I used MACE with MACE-MPA-0 to calculate the mean nearest-neighbour distance and density of 9 crystals of space group P4mm that contain nitrogen, and the table lists the results. The mean atomic mass follows directly from the formula and does not depend on the calculations.

| crystal | mean nearest-neighbour distance (Å) | density (g/cm³) | mean atomic mass (u) |
|---|---|---|---|
| In3Au3Sb2N2 | 2.41 | 9.4 | 120.69 |
| Ta3Mo3N4 | 2.18 | 12.5 | 88.67 |
| Hf3TiCN3 | 2.18 | 11.6 | 79.67 |
| Ti2HgN2 | 2.10 | 6.3 | 64.87 |
| Mn2Ni3Pd3N2 | 2.08 | 8.5 | 63.32 |
| Ba2VAsN4 | 2.13 | 5.8 | 57.07 |
| NbCr2MoN2 | 2.06 | 8.1 | 53.48 |
| ScAlIn2N4 | 2.11 | 6.3 | 44.70 |
| ScAlGa2N4 | 2.05 | 5.5 | 33.43 |

Among these crystals, the mean nearest-neighbour distance reaches its maximum of 2.41 Å for In3Au3Sb2N2 and its minimum of 2.05 Å for ScAlGa2N4. As a tendency, the mean nearest-neighbour distance and the mean atomic mass rise together: the crystals whose mean nearest-neighbour distance is larger are mostly those whose mean atomic mass is higher. The tendency does not hold for Ba2VAsN4 and Ti2HgN2. The mean nearest-neighbour distance is 2.13 Å for Ba2VAsN4 and 2.10 Å for Ti2HgN2, so it is larger for Ba2VAsN4, whereas the mean atomic mass of Ba2VAsN4 (57.07 u) is lower than that of Ti2HgN2 (64.87 u).